Data set of electron affinity, mean nearest-neighbour distance and minimum direct gap for films with (010) faces

This data set lists the electron affinity, mean nearest-neighbour distance and minimum direct gap of 6 films with (010) faces, all calculated with vdW-DF-cx in SIESTA 5.4.2.

| crystal | crystal structure | film | electron affinity (eV) | mean nearest-neighbour distance (Å) | minimum direct gap (eV) |
|---|---|---|---|---|---|
| CaZnF4(010) | Cmmm | 7.1 Å | 3.0 | 2.07 | 5.2 |
| SiGeO4(010) | Cmmm | 12.4 Å | 6.0 | 1.81 | 1.9 |
| ZrO2(010) | P2_1/c | 5.2 Å | 1.3 | 1.99 | 2.4 |
| CdSb(010) | Pbca | 12.4 Å | 4.1 | 2.82 | 0.7 |
| TiSiO4(010) | Cmmm | 15.7 Å | 6.6 | 1.83 | 0.9 |
| ZnWO4(010) | P2/c | 17.5 Å | 4.3 | 1.88 | 2.9 |

- The mean nearest-neighbour distance ranges from 1.81 Å for SiGeO4(010) to 2.82 Å for CdSb(010).
- There is a tendency, with some exceptions, for the mean nearest-neighbour distance to be smaller in crystals where the electron affinity is larger.
- CdSb(010) and ZrO2(010) go against this tendency. The electron affinity of CdSb(010) (4.1 eV) is larger than that of ZrO2(010) (1.3 eV), yet its mean nearest-neighbour distance (2.82 Å) is larger than the mean nearest-neighbour distance of ZrO2(010) (1.99 Å).